### Distance to the site's neighbours, density of states near the Fermi level and change in volume per atom across a set of point defects in crystals that contain tin

Here we look at 8 point defects in crystals that contain tin. For each one, the distance to the site's neighbours, density of states near the Fermi level and change in volume per atom were computed with revTPSS, using VASP 6.6.1, and the results are collected in the table.

| crystal | crystal structure | defect | mean distance to neighbours (Å) | DOS within 0.4 eV of the Fermi level (states/eV per atom) | change in volume (%) |
|---|---|---|---|---|---|
| In2AuSn2 | Aea2 | 25% Zn | 2.828 | 0.421 | -0.5 |
| SiSn | R3m | 20% Ga | 2.598 | 0.246 | 0.3 |
| GeSnSb2 | R3m | 25% Se | 2.760 | 0.378 | -4.4 |
| Si2GeSn | P3m1 | 25% Ga | 2.478 | 0.209 | 1.1 |
| Si3GeSn2 | P3m1 | 25% Bi | 2.849 | 0.251 | 3.5 |
| AgAuPd4Sn4 | Pm | 25% Sb | 2.888 | 0.312 | 0.8 |
| SiGe2Sn | P3m1 | 25% Bi | 2.810 | 0.218 | 2.3 |
| Si3GeSn4 | Pm | 25% Sb | 2.743 | 0.256 | 0.6 |

There is a tendency here, though not a strict law. A larger change in volume per atom generally goes with a lower density of states near the Fermi level. Not every pair follows this rule. Si3GeSn2 with 25% Bi has a larger change in volume per atom than Si2GeSn with 25% Ga (3.5 % against 1.1 %), yet its density of states near the Fermi level is higher: 0.251 states/eV per atom against 0.209 states/eV per atom.